Table of density of states near the Fermi level and surface energy for films that contain nickel

Here 13 films that contain nickel are listed with density of states near the Fermi level and surface energy. These values were calculated in GPAW with r2SCAN.

```
crystal         crystal structure    film  DOS within 0.2 eV of the Fermi level (states/eV per atom)  surface energy (J/m²)
NiAs2(100)                   Pnnm  11.8 Å                                                       0.29                   1.35
Al3NiCuPt(110)               P4mm   8.4 Å                                                       0.32                   1.23
NiRuSiGe(100)                P2_1  13.9 Å                                                       0.42                   2.04
NiCu5(100)                   C2/m  15.0 Å                                                       0.44                   1.82
NiSi(100)                    Pmmn   7.4 Å                                                       0.45                   1.64
NiTeSe(11-20)                P3m1   9.3 Å                                                       0.46                   0.64
LuNi2B2C(100)              I4/mmm   6.9 Å                                                       0.49                   2.51
Al3CoNiCu(010)               Amm2   4.1 Å                                                       0.50                   1.69
HfNiGe2(100)               Pmn2_1   7.8 Å                                                       0.52                   1.35
MgGaNi2(110)              Heusler   6.2 Å                                                       0.55                   1.34
GaNiIrBi(100)              Pmn2_1   5.9 Å                                                       0.61                   1.13
HfAlNi(10-10)               P-62m   5.9 Å                                                       0.76                   2.44
Ni2Cu3(001)                  C2/m   7.9 Å                                                       1.04                   2.58
```

The density of states near the Fermi level is highest for Ni2Cu3(001) (1.04 states/eV per atom). It is lowest for NiAs2(100) (0.29 states/eV per atom). In this table the density of states near the Fermi level and the surface energy show no clear relation.